### Crystals of four elements: density and Poisson's ratio

We list below the density and Poisson's ratio of 12 crystals of four elements. None of these numbers is measured: all come from PBEsol calculations run in the unnamed code.

| crystal | structure | density (g/cm³) | Poisson's ratio |
|---|---|---|---|
| TiNbPtRu | P4mm | 11.9 | 0.3461 |
| RbLaSeO | Pmm2 | 4.3 | 0.3265 |
| InCu2BSe4 | I-4 | 5.9 | 0.3219 |
| ZnCu2GeS4 | I-42m | 4.5 | 0.3157 |
| SrMnSeO6 | P312 | 4.7 | 0.2926 |
| AlRhRuW | P4mm | 12.5 | 0.2832 |
| Al2Ga2SbAs3 | Amm2 | 4.6 | 0.2615 |
| MgZrAl2O6 | P4/mmm | 4.6 | 0.2569 |
| YSc2In2N5 | P-1 | 6.4 | 0.2539 |
| AlGa2AsP2 | Imm2 | 4.0 | 0.2530 |
| ZrCrCN | P4/mmm | 6.6 | 0.2344 |
| HfTa2NbN4 | Pmm2 | 13.2 | 0.2286 |

If we sort the crystals by density, their Poisson's ratio follows no clear pattern.